## Table of band gaps for crystals of space group Amm2

The table lists the band gaps of 6 crystals of space group Amm2, calculated with RS-DDH in VASP. All structures had first been relaxed, using HSE06. The formula alone fixes the mean atomic mass, so it is not a result of the calculations.

| crystal | mean atomic mass (u) | band gap (eV) |
|---|---|---|
| Li8ZrSnO8 | 22 | 6.218 |
| Al3InP4 | 40 | 2.049 |
| Li8SnPbO8 | 28 | 4.535 |
| Al3GaP4 | 34 | 2.237 |
| Li8SiSnO8 | 18 | 6.741 |
| Al3BP4 | 27 | 1.564 |

- The largest band gap in the table belongs to Li8SiSnO8, 6.741 eV, the smallest to Al3BP4, 1.564 eV.
- As a rule, where the mean atomic mass is higher, the band gap is smaller.
- Al3GaP4 and Al3BP4 run against this: Al3GaP4 has the higher mean atomic mass (34 u against 27 u), yet its band gap is larger (2.237 eV against 1.564 eV).
- For the 3 crystals that contain oxygen, the mean band gap is 5.831 eV. For the rest it is 1.950 eV.